PET-OMAD-S calculations in UPET gave the Poisson's ratio and transverse speed of sound listed here for 10 crystals that contain sulfur. Mean atomic mass comes from the formula, not from the calculations.

| crystal | structure | Poisson's ratio | mean atomic mass (u) | transverse speed of sound (km/s) |
|---|---|---|---|---|
| SnPb3Se2S2 | Pmmm | 0.300 | 120 | 1.8 |
| ZnCdBi4S8 | I-4 | 0.330 | 91 | 1.8 |
| Ti5SeS3 | Cm | 0.255 | 46 | 3.4 |
| Ca4S3O | Pm-3m | 0.221 | 34 | 4.1 |
| SnS2 | Fd-3m | 0.213 | 61 | 2.6 |
| YPb3S4 | Pm-3m | 0.349 | 105 | 1.7 |
| CdAg2SnS4 | Pmn2_1 | 0.378 | 72 | 1.8 |
| Cd4TeSe2S | C2/m | 0.297 | 96 | 2.0 |
| ReTeS | F-43m | 0.303 | 115 | 2.1 |
| TiSn3Se4S4 | C2/m | 0.242 | 71 | 2.1 |

The Poisson's ratio mostly falls as the transverse speed of sound rises: a higher transverse speed of sound tends to come with a lower Poisson's ratio. ReTeS goes against this: its transverse speed of sound is higher than that of Cd4TeSe2S (2.1 km/s against 2.0 km/s), yet its Poisson's ratio is higher (0.303 against 0.297). The highest transverse speed of sound belongs to Ca4S3O (4.1 km/s), the lowest to YPb3S4 (1.7 km/s).